For 16 antimony-doped crystals, the substitution energy, distance to the site's neighbours and maximum gap near the Fermi level were computed with PBEsol, using the unnamed plane-wave code. The results are given in the table.

| crystal | crystal structure | defect | substitution energy (eV) | mean distance to neighbours (Å) | max. gap near the Fermi level (eV) |
|---|---|---|---|---|---|
| CdPb3Te4 | R-3m | Sb-doped, cell of 32 atoms | 0.77 | 3.0780 | 0.3 |
| Al2Ga3As5 | R3m | Sb-doped, cell of 40 atoms | 0.68 | 2.5817 | 0.7 |
| NaTi2BiO6 | R3 | Sb-doped, cell of 40 atoms | 6.39 | 2.0244 | 2.2 |
| Ti3PbO7 | P2_1/m | Sb-doped, cell of 44 atoms | 0.91 | 2.2596 | 2.1 |
| Pb7Te2S5 | C2/m | Sb-doped, cell of 28 atoms | 1.13 | 2.8737 | 0.3 |
| Si2GeO6 | C2 | Sb-doped, cell of 36 atoms | 2.73 | 1.9689 | 2.4 |
| MgCu2SiSe4 | Pmn2_1 | Sb-doped, cell of 32 atoms | 1.93 | 2.5704 | 0.7 |
| Zn2PN3 | Cmc2_1 | Sb-doped, cell of 36 atoms | 5.71 | 2.3059 | 1.3 |
| HfSiC2 | P6_3mc | Sb-doped, +0.8% biaxial strain in the (0001) plane, cell of 32 atoms | 2.36 | 2.1579 | 0.8 |
| CaP | P-62m | Sb-doped, cell of 72 atoms | 0.81 | 2.5841 | 0.2 |
| MgHfIn2O6 | P-3m1 | Sb-doped, cell of 40 atoms | 3.15 | 2.3315 | 0.7 |
| In2Si2O7 | C2/m | Sb-doped, cell of 55 atoms | 1.43 | 2.2729 | 1.9 |
| BeCd3S4 | P-43m | Sb-doped, cell of 32 atoms | 2.97 | 2.4048 | 0.8 |
| ZnSiN2 | Pna2_1 | Sb-doped, cell of 32 atoms | 6.24 | 2.0621 | 2.0 |
| NbBr2O | – | Sb-doped, sheet, cell of 32 atoms | 3.89 | 2.1484 | 0.5 |
| In2SeS | – | Sb-doped, sheet, cell of 32 atoms | 2.19 | 2.7501 | 1.1 |

- The maximum gap near the Fermi level ranges from 0.2 eV for Sb-doped CaP to 2.4 eV for Sb-doped Si2GeO6.
- Crystals with a larger distance to the site's neighbours mostly have a smaller maximum gap near the Fermi level, though this is a tendency and not a strict rule.
- The trend does not hold for Sb-doped In2SeS and Sb-doped NbBr2O. The distance to the site's neighbours is 2.7501 Å for Sb-doped In2SeS and 2.1484 Å for Sb-doped NbBr2O, while the maximum gap near the Fermi level is 1.1 eV and 0.5 eV respectively, so the maximum gap near the Fermi level of Sb-doped In2SeS is larger.
- Averaged over the 6 crystals that contain oxygen, the maximum gap near the Fermi level is 1.6 eV. For the remaining crystals the mean is 0.8 eV.

We treat only neutral defects, and the defect energies assume that atoms are exchanged with the pure elements.